# A look at shear modulus, elastic constant C11 and elastic constant C12 in crystals of three elements

None of the numbers below were measured. The shear modulus, elastic constant C11 and elastic constant C12 of these 13 crystals of three elements were calculated with HSE12s in the unnamed code.

```
crystal,structure,shear modulus (GPa),C11 (GPa),C12 (GPa)
YAgS2,P-42_1m,33.1,111.2,55.12
ScAgS2,P-42_1m,35.1,115.2,46.18
SrIrAs,P6_3/mmc,35.8,199.1,130.99
Al3NiAg2,P4/mmm,40.2,182.9,71.19
Al2NiAg,Heusler,43.8,161.4,121.69
Ti2Pb2O5,P4/mmm,48.9,309.2,154.58
Al2NiPt,Heusler,52.2,214.1,175.45
LaZnSi,P6_3/mmc,62.1,178.4,39.27
TaNbGe,I4/mmm,63.8,226.3,193.53
Al2NiCu,Heusler,69.8,190.8,124.73
Sr2Ti2O5,P4/mmm,73.4,360.6,134.71
HfTaGe,I4/mmm,82.8,224.8,173.94
LiCo2Si,Heusler,150.8,385.6,104.46
```

Look down the table and a trend appears: crystals whose elastic constant C11 is higher usually have a shear modulus that is higher. The trend does not hold for Ti2Pb2O5 and Al2NiCu. With 309.2 GPa against 190.8 GPa, Ti2Pb2O5 is the one whose elastic constant C11 is higher, but its shear modulus is lower (48.9 GPa against 69.8 GPa). SrIrAs and LaZnSi break the pattern too: SrIrAs has the higher elastic constant C11 (199.1 GPa against 178.4 GPa), yet its shear modulus is lower than that of LaZnSi (35.8 GPa against 62.1 GPa). Split the table in two. The 4 crystals that contain silver average 38.0 GPa in shear modulus, the others 71.1 GPa. Of all the crystals here, LiCo2Si has the highest shear modulus (150.8 GPa) and YAgS2 the lowest (33.1 GPa).